**Crystals of space group P-43m: band gap, mean nearest-neighbour distance and density**

Calculated band gap, mean nearest-neighbour distance and density of 12 crystals of space group P-43m. Method r2SCAN, program GPAW. The mean atomic mass is not calculated but taken from the formula.

```
crystal      band gap (eV)  mean nearest-neighbour distance (Å)  mean atomic mass (u)  density (g/cm³)
VCu3S4                 1.2                               2.2415                  46.2              3.9
Mg3Sb2P4               0.0                               2.6379                  48.9              3.2
GaB3As4                0.7                               2.1573                  50.2              5.2
Cu3AgCl4               0.8                               2.3690                  55.0              4.3
Si3Ge4Sn               0.5                               2.4487                  61.7              4.4
VCu3Se4                1.0                               2.3692                  69.7              5.3
SrLi3ScTe4             2.4                               2.8803                  73.8              3.6
Cu3AgBr4               0.8                               2.4981                  77.3              5.2
ZnHg3S4                0.5                               2.4302                  99.4              6.8
Cu3AgI4                1.5                               2.6597                 100.8              5.6
Ti4PdPt3Sn4            0.8                               2.6631                 113.2              9.5
Hg3PbTe4               0.2                               2.9029                 164.9              7.1
```

In this table, band gap does not follow density in any clear way.